# Crystals that contain nickel: elastic constant C11, c-axis Drude plasma energy and c-axis product of resistivity and mean free path

The values in the following table, the elastic constant C11, c-axis Drude plasma energy and c-axis product of resistivity and mean free path of 11 crystals that contain nickel, were obtained from PBE calculations in VASP. Unlike the other columns, the mean atomic mass is not calculated but taken from the chemical formula.

```
crystal	C11 (GPa)	mean atomic mass (u)	c-axis Drude plasma energy (eV)	c-axis product of resistivity and mean free path (×10⁻¹⁶ Ω m²)
ZnNi (P4/mmm)	225	62	7.65	6.59
FeCoNi (I4mm)	303	58	5.79	8.19
NiMo (P4/mmm)	425	77	5.74	7.54
Al3Ni2Rh (P4/mmm)	247	50	5.72	9.85
AlNi (R-3m)	219	43	5.60	8.86
AlNiAgPt (P4mm)	164	97	5.41	12.41
NiPd (P-3m1)	249	83	5.30	7.32
Al2NiRh (P4/mmm)	243	54	5.13	10.13
NiCuSn (I4/mmm)	148	80	4.53	16.06
LaAl3Ni (I4mm)	151	56	4.08	14.58
ZrNiMoSi2 (I-4m2)	164	60	3.45	11.72
```

The highest elastic constant C11 belongs to NiMo (425 GPa) and the lowest to NiCuSn (148 GPa). On the whole, the elastic constant C11 is lower where the c-axis product of resistivity and mean free path is larger, although the rule is not strict.

One exception is FeCoNi, which has a larger c-axis product of resistivity and mean free path than ZnNi (8.19 ×10⁻¹⁶ Ω m² against 6.59 ×10⁻¹⁶ Ω m²) but a higher elastic constant C11 (303 GPa against 225 GPa). Al2NiRh and AlNi also go against the tendency. With 10.13 ×10⁻¹⁶ Ω m² for Al2NiRh and 8.86 ×10⁻¹⁶ Ω m² for AlNi, Al2NiRh has the larger c-axis product of resistivity and mean free path, and yet its elastic constant C11 of 243 GPa is higher than that of AlNi at 219 GPa.